Computed maximum shift of a host atom, defect formation energy and outward shift of the neighbours, point defects in crystals that contain indium

This table holds maximum shift of a host atom, defect formation energy and outward shift of the neighbours of 13 point defects in crystals that contain indium, each computed with PBEsol using Quantum ESPRESSO 7.5.

<table>
<tr><th>crystal</th><th>crystal structure</th><th>defect</th><th>max. shift of a host atom (Å)</th><th>defect formation energy (eV)</th><th>mean outward shift of neighbours (Å)</th></tr>
<tr><td>YScIn2N4</td><td>P4/mmm</td><td>Y-on-Sc antisite, cell of 32 atoms</td><td>0.1</td><td>0.27</td><td>0.067</td></tr>
<tr><td>ScIn3N4</td><td>P4/mmm</td><td>In vacancy (site 2 of 2), −3% biaxial strain in the (001) plane, cell of 31 atoms</td><td>0.2</td><td>3.65</td><td>0.116</td></tr>
<tr><td>InN</td><td>I4/mmm</td><td>In vacancy, −2.4% biaxial strain in the (001) plane, cell of 31 atoms</td><td>0.2</td><td>3.78</td><td>0.144</td></tr>
<tr><td>GaInO3</td><td>R32</td><td>In vacancy, cell of 39 atoms</td><td>0.4</td><td>8.03</td><td>0.145</td></tr>
<tr><td>Ga2In3As2P3</td><td>R3m</td><td>As vacancy (next to 3 Ga and 1 In), cell of 29 atoms</td><td>0.7</td><td>3.02</td><td>−0.190</td></tr>
<tr><td>AlGa4InN6</td><td>P3m1</td><td>Al-on-Ga antisite (site 1 of 4), cell of 36 atoms</td><td>0.1</td><td>−1.72</td><td>−0.047</td></tr>
<tr><td>InAs</td><td>zinc blende</td><td>In-on-As antisite, cell of 32 atoms</td><td>0.1</td><td>1.78</td><td>0.110</td></tr>
<tr><td>GaIn2N3</td><td>P3m1</td><td>Ga vacancy (site 2 of 2), cell of 35 atoms</td><td>0.6</td><td>7.01</td><td>0.509</td></tr>
<tr><td>InGaZnO4</td><td>R3m</td><td>Zn vacancy, cell of 27 atoms</td><td>0.2</td><td>6.06</td><td>0.154</td></tr>
<tr><td>InP</td><td>zinc blende</td><td>P vacancy, cell of 31 atoms</td><td>0.3</td><td>2.26</td><td>−0.251</td></tr>
<tr><td>AlInP2</td><td>P-4m2</td><td>P vacancy (next to 4 In), −1% biaxial strain in the (001) plane, cell of 31 atoms</td><td>0.2</td><td>2.36</td><td>−0.247</td></tr>
<tr><td>GaInN2</td><td>P3m1</td><td>In vacancy (site 2 of 2), cell of 31 atoms</td><td>0.2</td><td>5.99</td><td>0.108</td></tr>
<tr><td>Y3ScIn2N6</td><td>Pmmm</td><td>N vacancy (next to 4 In and 2 Y), cell of 23 atoms</td><td>0.1</td><td>1.34</td><td>0.033</td></tr>
</table>

Where the defect formation energy is higher, the maximum shift of a host atom is larger in most cases. The Zn vacancy in InGaZnO4 and the As vacancy in Ga2In3As2P3 run against this: the Zn vacancy in InGaZnO4 has the higher defect formation energy (6.06 eV against 3.02 eV), yet its maximum shift of a host atom is smaller, 0.2 Å against 0.7 Å. The defect formation energy is highest for the In vacancy in GaInO3 and lowest for the Al-on-Ga antisite in AlGa4InN6, at 8.03 eV and −1.72 eV.

All defects are taken as neutral. Energies refer to exchange of atoms with the pure elements.